### Results for crystals of space group P-6m2 that contain nitrogen: transverse speed of sound, lattice parameter a and Young's modulus

Calculations with MACE-MPA-0, run in MACE, provide the transverse speed of sound, lattice parameter a and Young's modulus of the 9 crystals of space group P-6m2 that contain nitrogen below.

```
crystal    transverse speed of sound (km/s)  a (Å)  Young's modulus (GPa)
ZrCrN2                                3.554   2.98                  225.1
VRuN2                                 3.689   2.81                  298.4
HfMo2N3                               3.781   2.94                  394.9
TaNbN2                                3.898   2.97                  457.5
Sc2GaN3                               3.980   3.64                  179.3
Nb4MoC2N3                             4.179   2.96                  378.2
WMo2N3                                4.311   2.82                  556.6
Sc3AlN4                               4.457   3.65                  186.5
Sc5Al3N8                              4.578   3.59                  194.9
```

- Crystals with a larger lattice parameter a tend to have a lower Young's modulus, though not in every case.
- TaNbN2 runs against this trend. Its lattice parameter a is larger than that of VRuN2 (2.97 Å against 2.81 Å), yet its Young's modulus is higher (457.5 GPa against 298.4 GPa).
- Of all entries, WMo2N3 has the highest Young's modulus (556.6 GPa) and Sc2GaN3 the lowest Young's modulus (179.3 GPa).
- Averaged over the 3 crystals that contain scandium, the Young's modulus is 186.9 GPa. The remaining crystals average 385.1 GPa.